**Data set of crystals of space group R3m: volume per atom and band gap**

The volume per atom and band gap listed here for 6 crystals of space group R3m are calculated values. We obtained them with r2SCAN+D3(BJ)-ATM in the unnamed plane-wave code.

| crystal | volume per atom (Å³) | band gap (eV) |
|---|---|---|
| TiNb4CN4 | 10.549 | 0.0 |
| Zn3CdSiSnO8 | 11.127 | 1.8 |
| ZnSnAsP | 23.643 | 0.3 |
| Zn5Te4Se | 27.015 | 1.2 |
| Cd5Te4Se | 33.443 | 0.9 |
| Hg5Te4Se | 33.810 | 0.0 |

The band gap decreases steadily as one element moves down its group of the periodic table: Zn5Te4Se 1.2 eV, Cd5Te4Se 0.9 eV, Hg5Te4Se 0.0 eV. In this table the volume per atom and the band gap show no clear relation.